**Calculated maximum shift of a host atom, outward shift of the neighbours and defect formation energy across point defects in crystals that contain arsenic**

Calculations with LDA in GPAW supply the maximum shift of a host atom, outward shift of the neighbours and defect formation energy of the 16 point defects in crystals that contain arsenic gathered in the following table.

```
crystal    crystal structure                                                       defect  max. shift of a host atom (Å)  mean outward shift of neighbours (Å)  defect formation energy (eV)
Al2GaAs3                P3m1         As vacancy (next to 3 Al and 1 Ga), cell of 23 atoms                          0.639                                 -0.22                          3.66
GaIn2As3               I-4m2         As vacancy (next to 2 Ga and 2 In), cell of 29 atoms                          0.612                                 -0.25                          2.66
AlGaInAs3               Pmm2                                 Ga vacancy, cell of 23 atoms                          0.558                                 -0.31                          3.26
AlInAsP                 Pmm2                                 In vacancy, cell of 31 atoms                          0.532                                 -0.31                          3.80
In2AsP                 P-4m2                                 As vacancy, cell of 31 atoms                          0.477                                 -0.36                          2.47
AlBAs2                   R3m                   As vacancy (next to 1 B), cell of 27 atoms                          0.472                                  0.17                          1.44
InAs             zinc blende                                 In vacancy, cell of 31 atoms                          0.420                                 -0.42                          2.93
GaIn3As4               P-43m                                 In vacancy, cell of 31 atoms                          0.404                                 -0.39                          3.26
K5AuAsP               P6_3mc                                 Au vacancy, cell of 31 atoms                          0.211                                 -0.21                          2.25
Al2AsP                 P-4m2                                  P vacancy, cell of 63 atoms                          0.206                                 -0.19                          4.27
Si3As4                 P-43m                          As-on-Si antisite, cell of 28 atoms                          0.137                                  0.13                          0.71
GaInAs2                P-4m2                          In-on-Ga antisite, cell of 32 atoms                          0.127                                  0.13                          0.18
GaBSbAs                  R3m                          As-on-Sb antisite, cell of 28 atoms                          0.126                                 -0.12                         -0.03
GaAlAs2                P-4m2                          Ga-on-As antisite, cell of 32 atoms                          0.119                                  0.01                          2.63
Ga3InAs4               P-4m2  Ga-on-As antisite (next to 2 Ga and 2 In), cell of 32 atoms                          0.076                                 -0.01                          1.60
GaB5As6                 Pmm2                    B vacancy (site 3 of 3), cell of 23 atoms                          0.070                                  0.01                          2.02
```

A larger outward shift of the neighbours is, for the most part, accompanied by a lower defect formation energy. An exception appears with the P vacancy in Al2AsP and the As vacancy in In2AsP. Although the P vacancy in Al2AsP has the larger outward shift of the neighbours (-0.19 Å against -0.36 Å), its defect formation energy of 4.27 eV is higher than the 2.47 eV of the As vacancy in In2AsP. Averaged over the 3 crystals that contain boron, the defect formation energy comes to 1.14 eV, while the others average 2.59 eV. With 4.27 eV, the P vacancy in Al2AsP has the highest defect formation energy in the table, and the As-on-Sb antisite in GaBSbAs has the lowest, at -0.03 eV. The defects are neutral, and their energies are for atoms exchanged with the pure elements.